Computed density and volume per atom of crystals of space group Imm2 that contain selenium

The density and volume per atom shown here for 11 crystals of space group Imm2 that contain selenium were obtained by calculation, with SevenNet-0 as the method and SevenNet as the program. The mean atomic mass is not a calculated result. It follows directly from the formula.

| crystal | density (g/cm³) | volume per atom (Å³) | mean atomic mass (u) |
|---|---|---|---|
| Mg6Zn2Te7Se | 5.0 | 26.2 | 78.05 |
| Mg3Te2Se | 3.6 | 31.6 | 67.85 |
| Cd3Te2Se | 5.4 | 34.2 | 111.90 |
| Cd2HgSe3 | 6.0 | 30.3 | 110.39 |
| Zn3Te2Se | 5.3 | 27.5 | 88.39 |
| Cd2PbTe2Se | 5.6 | 37.5 | 127.70 |
| SnPb2Te2Se | 7.2 | 33.3 | 144.55 |
| ZnCd2Te2Se | 5.4 | 31.8 | 104.06 |
| Zn2CdSeS2 | 4.6 | 23.2 | 64.38 |
| Zn3Hg2Se5 | 6.2 | 26.4 | 99.22 |
| Cu2GeSe3 | 5.4 | 22.2 | 72.77 |

There is a tendency here: where the density is higher, the mean atomic mass is mostly higher as well. The tendency does not always hold. For Zn3Hg2Se5 the density is 6.2 g/cm³, for Cd3Te2Se it is 5.4 g/cm³. The mean atomic mass of Zn3Hg2Se5 is 99.22 u, which is lower than the 111.90 u of Cd3Te2Se. In Cd3Te2Se the atoms are heavier than in Zn3Hg2Se5, yet Cd3Te2Se is the less dense of the two. The larger volume per atom, 34.2 Å³ against 26.4 Å³, explains this fully, because density is the mean atomic mass over the volume per atom. Likewise, when we compare Cu2GeSe3 with Zn3Te2Se, Cu2GeSe3 has the higher density of the two, at 5.4 g/cm³ versus 5.3 g/cm³, whereas its mean atomic mass, 72.77 u, is lower than that of Zn3Te2Se, which is 88.39 u. The highest density in the table belongs to SnPb2Te2Se, at 7.2 g/cm³, and the lowest to Mg3Te2Se, at 3.6 g/cm³.